### The volume per atom and minimum direct gap of crystals that contain indium

What follows is a table of 9 crystals that contain indium, each given with its volume per atom and minimum direct gap. None of these figures was measured: they come from calculations with r2SCAN+D3(BJ), carried out in the unnamed plane-wave code. It should be kept in mind that such calculations say nothing about whether every one of these crystals can be synthesised. Some are known only as theoretical structures.

| crystal | structure | volume per atom (Å³) | minimum direct gap (eV) |
|---|---|---|---|
| NbInS4 | I-4 | 26.54 | 1.559 |
| MgGaInO4 | R3m | 11.51 | 2.950 |
| GaInSbAs | Cm | 28.21 | 0.192 |
| AlIn3Se4 | P1 | 26.48 | 1.901 |
| InBiSe3 | R3m | 27.17 | 1.115 |
| InBiTe3 | R3m | 33.18 | 1.104 |
| AlGa2In3Sb6 | C2 | 31.52 | 0.416 |
| InBiS3 | R3m | 24.16 | 1.517 |
| InGaZnO4 | R3m | 11.55 | 1.797 |

The spread in minimum direct gap is bounded by GaInSbAs, at 0.192 eV, and MgGaInO4, at 2.950 eV. As a rule, though not without exceptions, the volume per atom falls as the minimum direct gap rises.

One departure from the rule concerns InBiTe3 and GaInSbAs. Although InBiTe3 has the larger minimum direct gap (1.104 eV, compared with 0.192 eV), its volume per atom of 33.18 Å³ is larger than the 28.21 Å³ of GaInSbAs. The minimum direct gap decreases without interruption in the series InBiS3 1.517 eV, InBiSe3 1.115 eV, InBiTe3 1.104 eV, in which one element descends through its group.